Crystals of space group R-3m, with calculated elastic constant C44, elastic constant C33 and longitudinal speed of sound

Here you will find 13 crystals of space group R-3m, each with its elastic constant C44, elastic constant C33 and longitudinal speed of sound. None of these values are measured. They come from EAM calculations run in LAMMPS.

| crystal | C44 (GPa) | C33 (GPa) | longitudinal speed of sound (km/s) |
|---|---|---|---|
| TiW4 | 117 | 417 | 5.05 |
| Fe5Co4Ni | 56 | 342 | 5.57 |
| CoNiPt2 | 57 | 326 | 4.30 |
| FeCo2Ni | 49 | 305 | 5.27 |
| Co3NiPd4 | 54 | 299 | 5.02 |
| AuPd4 | 37 | 272 | 4.21 |
| FeCu | 31 | 243 | 4.64 |
| Co3Ag2 | 44 | 230 | 4.71 |
| Ag5Pt3 | 43 | 224 | 4.00 |
| Al5Ni2 | 52 | 212 | 6.49 |
| Zr2FeAu3 | 35 | 202 | 4.22 |
| Cu3Ag2 | 32 | 199 | 4.05 |
| Ag4Pt | 30 | 163 | 3.68 |

Across the table, a higher elastic constant C44 tends to go with a higher longitudinal speed of sound. Compare CoNiPt2 with FeCo2Ni. Although CoNiPt2 has the higher elastic constant C44 (57 GPa, against 49 GPa), its longitudinal speed of sound of 4.30 km/s is lower than the 5.27 km/s of FeCo2Ni. The longitudinal speed of sound ranges from 3.68 km/s for Ag4Pt to 6.49 km/s for Al5Ni2. On average, the longitudinal speed of sound is 5.33 km/s for the 5 crystals that contain nickel, and 4.32 km/s for the rest.